Using WC in ABINIT, we obtained the band gaps of 8 crystals that contain oxygen. The table shows them. The structures come from an earlier relaxation with PBEsol. The mean atomic mass is not a calculated result. It follows from the formula.

| crystal | band gap (eV) | mean atomic mass (u) |
|---|---|---|
| TiSi2O6 (C222) | 4.2 | 22.2 |
| MgTiO3 (R-3) | 3.6 | 24.0 |
| ZrSiO4 (Cmmm) | 1.4 | 30.6 |
| TaVP2O10 (Cm) | 1.7 | 32.4 |
| ScNbO4 (P-4m2) | 1.9 | 33.6 |
| Li4TaNb2BiO12 (R3) | 2.0 | 39.8 |
| Li2WSnO6 (P4/m) | 2.2 | 41.2 |
| SrZrO3 (P4/mbm) | 3.3 | 45.4 |

TiSi2O6 has the largest band gap, 4.2 eV. ZrSiO4 has the smallest band gap, 1.4 eV. In this table, mean atomic mass and band gap show no clear relation.

Whether every crystal here can be made is not settled by these calculations. Some are hypothetical.